Films with (001) faces: computed minimum direct gap, mean nearest-neighbour distance and surface energy

We calculate the minimum direct gap, mean nearest-neighbour distance and surface energy of 10 films with (001) faces with r2SCAN, using VASP, and collect the results in the table below.

| crystal | crystal structure | film | minimum direct gap (eV) | mean nearest-neighbour distance (Å) | surface energy (J/m²) |
|---|---|---|---|---|---|
| MgSe(001) | rock salt | 8.2 Å | 3.040 | 2.67 | 0.42 |
| BaO(001) | rock salt | 11.0 Å | 2.626 | 2.58 | 0.38 |
| PbF2(001) | P4_12_12 | 6.0 Å | 4.764 | 2.33 | 0.39 |
| AlGaS3(001) | C2/m | 6.8 Å | 2.668 | 2.23 | 0.68 |
| AlN(001) | rock salt | 18.2 Å | 3.866 | 2.01 | 1.55 |
| SnSe(001) | rock salt | 6.0 Å | 1.206 | 2.69 | 0.08 |
| SrS(001) | rock salt | 14.9 Å | 2.917 | 3.00 | 0.46 |
| SnS2(001) | Fd-3m | 5.3 Å | 1.697 | 2.47 | 0.38 |
| Na4ZnCdS4(001) | I222 | 16.3 Å | 2.745 | 2.55 | 0.35 |
| AgReO4(001) | I4_1/a | 8.5 Å | 2.315 | 1.87 | 0.28 |

Sorting by surface energy, we find that the minimum direct gap mostly rises along with it. A case that does not fit is the comparison of AlGaS3(001) (surface energy 0.68 J/m², minimum direct gap 2.668 eV) with PbF2(001) (surface energy 0.39 J/m², minimum direct gap 4.764 eV), where the higher surface energy is accompanied by a smaller minimum direct gap. Among the crystals, PbF2(001) reaches the largest minimum direct gap with 4.764 eV, while SnSe(001) shows the smallest minimum direct gap with 1.206 eV.